Calculated values of maximum atomic spin moment and maximum gap near the Fermi level for point defects in crystals that contain nitrogen

The maximum atomic spin moment and maximum gap near the Fermi level of 11 point defects in crystals that contain nitrogen are listed in the table below. All values were calculated with HSE06 in VASP 6.6.1. Prior to these calculations, the structures were relaxed with PBEsol.

| crystal | crystal structure | defect | max. spin moment of an atom (μB) | max. gap near the Fermi level (eV) |
|---|---|---|---|---|
| MgSiN2 | I-42d | 12.5% Al | 0.1 | 4.43 |
| AlN | wurtzite | 5.56% Zn | 0.3 | 4.40 |
| LiH2N | I-4 | Li vacancy (14-fold site), cell of 31 atoms | 0.2 | 3.57 |
| Ga2InN3 | P6_3mc | In vacancy, cell of 35 atoms | 0.5 | 0.61 |
| Ga3InN4 | P3m1 | Ga vacancy (site 2 of 3), cell of 31 atoms | 0.5 | 1.34 |
| Si3N4 | I-43d | N vacancy, cell of 27 atoms | 0.1 | 2.42 |
| NiCN2 | Cmcm | Ni vacancy, cell of 31 atoms | 1.6 | 1.86 |
| Hf3N4 | I-43d | 16.7% Mn | 3.1 | 1.01 |
| BN | wurtzite | H interstitial, cell of 37 atoms | 0.4 | 3.09 |
| AlGa4InN6 | P3m1 | 8.33% Fe | 4.0 | 2.27 |
| AlBN2 | P3m1 | Mg-doped, −2% biaxial strain in the (0001) plane, cell of 32 atoms | 0.2 | 4.15 |

Across the table, a larger maximum atomic spin moment mostly coincides with a smaller maximum gap near the Fermi level. Counter to the trend, AlN with 5.56% Zn shows a maximum gap near the Fermi level of 4.40 eV, which is larger than the 2.42 eV found for the N vacancy in Si3N4, even though AlN with 5.56% Zn has the larger maximum atomic spin moment (0.3 μB against 0.1 μB).